# Shear modulus, bulk modulus, volume per atom and maximum zone-centre phonon frequency without LO shift of crystals that contain calcium

The table lists the shear modulus, bulk modulus, volume per atom and maximum zone-centre phonon frequency without LO shift of 16 crystals that contain calcium, all calculated with PET-MAD-S 1.6+D3(BJ) in UPET.

| crystal | structure | shear modulus (GPa) | bulk modulus (GPa) | volume per atom (Å³) | max. phonon at Γ, no LO shift (cm⁻¹) |
|---|---|---|---|---|---|
| Ba3CaCl8 | Pm-3m | 12 | 37 | 30.37 | 211.30 |
| SrCa2SbN | P4/mmm | 48 | 60 | 24.09 | 324.08 |
| Ba3CaH8 | Pm-3m | 27 | 30 | 18.36 | 1038.82 |
| Ca2H2BrCl | P4mm | 24 | 35 | 17.86 | 1039.12 |
| SrCaI2F2 | R-3m | 10 | 23 | 27.44 | 267.95 |
| Ca2Mg4Bi3Sb | Cm | 25 | 37 | 29.16 | 274.57 |
| Ca2BrCl3 | P3m1 | 10 | 18 | 28.62 | 295.00 |
| Ca2Mg4Bi3P | Cm | 26 | 40 | 27.28 | 300.05 |
| Rb2Ca2BrCl5 | Cmmm | 14 | 26 | 31.34 | 298.77 |
| CaAlAsO | P6_3mc | 48 | 76 | 18.17 | 808.35 |
| SrCa2AsN | P4/mmm | 49 | 62 | 22.59 | 357.31 |
| CaCdI4 | P2/m | 8 | 15 | 37.61 | 210.94 |
| CaMgZn4As4 | P2/m | 33 | 66 | 19.55 | 234.07 |
| SrCa2F6 | Immm | 36 | 83 | 14.24 | 368.20 |
| CaPbF4 | R-3m | 30 | 79 | 15.30 | 327.74 |
| SrCaSbI | P4/mmm | 25 | 35 | 35.13 | 177.95 |

The maximum zone-centre phonon frequency without LO shift is highest for Ca2H2BrCl at 1039.12 cm⁻¹ and lowest for SrCaSbI at 177.95 cm⁻¹. The table shows a tendency for the volume per atom to drop as the maximum zone-centre phonon frequency without LO shift rises. Rb2Ca2BrCl5 and CaMgZn4As4 go against this tendency. Rb2Ca2BrCl5 has the higher maximum zone-centre phonon frequency without LO shift (298.77 cm⁻¹ against 234.07 cm⁻¹), yet its volume per atom, 31.34 Å³, is larger than that of CaMgZn4As4, 19.55 Å³. Ba3CaH8 and CaPbF4 do not follow the tendency either. Ba3CaH8 reaches the higher maximum zone-centre phonon frequency without LO shift of the two (1038.82 cm⁻¹ against 327.74 cm⁻¹), yet its volume per atom (18.36 Å³) is larger than that of CaPbF4 (15.30 Å³).